This table gives the c-axis product of resistivity and mean free path, lattice parameter c, elastic constant C44 and c-axis Drude plasma energy of 8 crystals of space group I4mm that contain copper. All values were calculated with PBEsol using the unnamed code.

| crystal | c-axis product of resistivity and mean free path (×10⁻¹⁶ Ω m²) | c (Å) | C44 (GPa) | c-axis Drude plasma energy (eV) |
|---|---|---|---|---|
| BaAl3Cu | 19.400 | 11.074 | 51 | 4.3 |
| BaCuSn3 | 74.099 | 10.853 | 32 | 2.1 |
| BaGa3Cu | 19.723 | 10.712 | 46 | 4.5 |
| TiAlCu | 10.741 | 10.546 | 112 | 4.2 |
| AlCuRu | 12.627 | 8.674 | 116 | 4.2 |
| InNiCu | 7.437 | 8.485 | 70 | 7.3 |
| AlNiCu | 7.860 | 8.242 | 118 | 6.9 |
| NiCuSn | 9.767 | 7.957 | 49 | 6.4 |

BaCuSn3 has the largest c-axis product of resistivity and mean free path in the table, at 74.099 ×10⁻¹⁶ Ω m², while the smallest c-axis product of resistivity and mean free path, 7.437 ×10⁻¹⁶ Ω m², belongs to InNiCu. In general, the c-axis product of resistivity and mean free path is larger where the lattice parameter c is larger, though not in every case. This does not hold for InNiCu and NiCuSn. Although the lattice parameter c of InNiCu is larger (8.485 Å compared with 7.957 Å), its c-axis product of resistivity and mean free path of 7.437 ×10⁻¹⁶ Ω m² is smaller than the 9.767 ×10⁻¹⁶ Ω m² of NiCuSn. The 3 crystals that contain barium have a mean c-axis product of resistivity and mean free path of 37.741 ×10⁻¹⁶ Ω m², compared with 9.686 ×10⁻¹⁶ Ω m² for the others.